Point defects in crystals that contain titanium and their calculated density of states near the Fermi level and distance to the site's neighbours

The density of states near the Fermi level and distance to the site's neighbours of the 13 point defects in crystals that contain titanium in the following table are calculated values, obtained with PBE as implemented in Quantum ESPRESSO.

\begin{tabular}{lrrrr}
\hline
crystal & crystal structure & defect & DOS within 0.4 eV of the Fermi level (states/eV per atom) & mean distance to neighbours (Å) \\
\hline
TiNb2Mo5 & Cm & 20\% Ta, −2.4\% biaxial strain in the (001) plane & 0.797 & 2.9474 \\
TiCoSi & P-62m & 11.1\% Ge & 0.743 & 2.5342 \\
HfTiMo2Si4 & Pmm2 & 25\% Ge & 0.625 & 2.8867 \\
TiNbSiGe & Pmmm & 25\% Ta & 0.510 & 2.8570 \\
TiNiPt2Si4 & Pm & 25\% Al & 0.470 & 2.5956 \\
Ti2GeC & P6\_3/mmc & 25\% Al & 0.409 & 2.9849 \\
ZrHf2TiN4 & Cmmm & 25\% O & 0.386 & 2.3209 \\
Zr3Ti4NbN8 & Pm & 12.5\% S & 0.375 & 2.5028 \\
Ti5Al2C3 & R-3m & 20\% Nb & 0.368 & 2.2476 \\
TiNb2C3 & P-3m1 & 3.7\% N & 0.347 & 2.2627 \\
Hf3TiN4 & R-3m & 25\% C & 0.311 & 2.2706 \\
Ti4C3N & Pm-3m & F-doped, cell of 32 atoms & 0.272 & 2.3165 \\
Sr2TiRuO6 & P4/mmm & 8.33\% N & 0.157 & 1.7771 \\
\hline
\end{tabular}

There is a general tendency for the distance to the site's neighbours to be larger in crystals whose density of states near the Fermi level is higher. TiCoSi with 11.1% Ge and Ti2GeC with 25% Al go against this: TiCoSi with 11.1% Ge has the higher density of states near the Fermi level of the two (0.743 states/eV per atom against 0.409 states/eV per atom), yet its distance to the site's neighbours is smaller (2.5342 Å against 2.9849 Å). The comparison of Ti5Al2C3 with 20% Nb with F-doped Ti4C3N yields an exception too, because the density of states near the Fermi level of Ti5Al2C3 with 20% Nb is higher (0.368 states/eV per atom against 0.272 states/eV per atom) and yet its distance to the site's neighbours is smaller, 2.2476 Å as opposed to 2.3165 Å for F-doped Ti4C3N.